Net spin moments per atom for a set of crystals of space group I4/mmm

Below are calculated net spin moments per atom for 10 crystals of space group I4/mmm. The calculations used MS2 and ran in VASP 6.6.1. Before these calculations, the structures had been relaxed with PBEsol. The mean atomic mass is not a calculated result. It follows directly from each formula.

| crystal | mean atomic mass (u) | net moment per atom (μB) |
|---|---|---|
| CeAu2Si2 | 118.05 | 0.2 |
| Mn3Sn | 70.88 | 0.3 |
| LaCo2As2 | 81.32 | 0.3 |
| LuFe2B2C | 53.38 | 0.5 |
| Ca2CrCl2O2 | 33.58 | 0.6 |
| LuFe2Pb2 | 140.21 | 0.9 |
| LaFe2Pb2 | 133.00 | 1.1 |
| FePt2 | 148.67 | 1.2 |
| FeNi2 | 57.74 | 1.3 |
| Co | 58.93 | 1.9 |

Co has the largest net spin moment per atom in the table, at 1.9 μB. CeAu2Si2 has the smallest, at 0.2 μB. The net spin moment per atom and the mean atomic mass vary here without a clear connection.